Listed here are 7 sheets that contain selenium together with their interlayer binding energy, layer spacing and minimum direct gap, each obtained from a rev-vdW-DF2 calculation in VASP.

```
crystal                         form  binding energy of the two layers (J/m²)  layer spacing (Å)  minimum direct gap (eV)
WSe2      parallel, Se over a hollow                                   0.3537               6.56                     1.56
GeSe         turned 180°, Ge over Ge                                   0.2634               4.45                     1.47
GaSe            parallel, Se over Ga                                   0.2467               8.00                     1.41
WTeSe         turned 180°, Te over W                                   0.3774               6.80                     0.86
Ga2TeSe   parallel, Se over a hollow                                   0.2431               8.24                     0.80
Bi2Te2Se        parallel, Te over Bi                                   0.2854              10.43                     0.65
BiSbSe3      turned 180°, Se over Sb                                   0.3188               9.72                     0.46
```

Crystals with a larger minimum direct gap mostly have a smaller layer spacing. For WSe2 (minimum direct gap 1.56 eV, layer spacing 6.56 Å) and GeSe (minimum direct gap 1.47 eV, layer spacing 4.45 Å), the tendency fails: the larger minimum direct gap belongs to WSe2, yet its layer spacing is larger. Of all entries, BiSbSe3 has the smallest minimum direct gap at 0.46 eV, and WSe2 the largest at 1.56 eV. Averaged over the 3 crystals that contain tellurium, the minimum direct gap is 0.77 eV, compared with 1.23 eV for the rest.